PBEsol calculations in the unnamed code give the maximum atomic spin moment and density of states near the Fermi level shown below for 9 point defects in crystals that contain boron.

| crystal | crystal structure | defect | max. spin moment of an atom (μB) | DOS within 0.4 eV of the Fermi level (states/eV per atom) |
|---|---|---|---|---|
| Fe2MoB4 | Immm | Re-doped, cell of 35 atoms | 0.59 | 0.5 |
| FeNiB2 | I-4m2 | 25% Cu | 0.62 | 0.5 |
| ThWB4 | Cmmm | Mn-doped, cell of 24 atoms | 0.75 | 0.4 |
| MnCoB2 | I-4m2 | Co-on-Mn antisite, cell of 32 atoms | 1.60 | 0.6 |
| Fe2B | I4/mcm | 6.25% Ga | 1.79 | 0.9 |
| FeNiB | Ima2 | Ni-on-Fe antisite, cell of 24 atoms | 1.84 | 0.8 |
| FeCoB | Ima2 | 12.5% C | 1.91 | 0.8 |
| FeCo2NiB2 | Cm | Ru-doped, cell of 36 atoms | 1.92 | 1.0 |
| CoNiB | Ima2 | Fe-doped, cell of 24 atoms | 1.93 | 1.0 |

Mean density of states near the Fermi level: 0.8 states/eV per atom for the 4 crystals that contain cobalt, 0.6 states/eV per atom for the others. Where the density of states near the Fermi level is higher, the maximum atomic spin moment is usually larger too. Compared with Mn-doped ThWB4, Re-doped Fe2MoB4 has a higher density of states near the Fermi level (0.5 states/eV per atom, 0.4 states/eV per atom) and still a smaller maximum atomic spin moment (0.59 μB, 0.75 μB).